We calculated the band gaps of 13 crystals of space group Imm2 that contain antimony with LAK in VASP and give the results in the table. The crystal structures were relaxed beforehand with PBEsol, a different method from the one used for these values. The mean atomic mass is read off the formula, so it does not depend on the calculations.

\begin{tabular}{lrr}
\hline
crystal & mean atomic mass (u) & band gap (eV) \\
\hline
Al3SbAs2 & 58.76 & 1.64 \\
Al3Sb2P & 59.24 & 1.38 \\
Al3SbP2 & 44.11 & 1.26 \\
Al2GaSb3 & 81.49 & 1.25 \\
AlGa2SbAs2 & 73.01 & 1.21 \\
Sc2Al2GaSb5 & 82.24 & 1.06 \\
AlGa2Sb2As & 80.81 & 0.88 \\
Ga3Sb2As & 87.94 & 0.66 \\
KLaSb & 99.92 & 0.00 \\
TaNbSb2 & 129.34 & 0.00 \\
Ba3SrBiSb & 138.39 & 0.00 \\
Ga2Sb2Te4SeS & 100.44 & 0.00 \\
BiSb3Te5Se & 129.12 & 0.00 \\
\hline
\end{tabular}

Sorting by mean atomic mass roughly sorts by band gap as well, but in the opposite direction. Compare Al3SbAs2 and Al3SbP2: the mean atomic mass is 58.76 u for Al3SbAs2 and 44.11 u for Al3SbP2, while the band gap is 1.64 eV and 1.26 eV. So here the higher mean atomic mass goes with the larger band gap.

Whether every crystal listed here can actually be made is not something these calculations tell us. Some are known only on paper.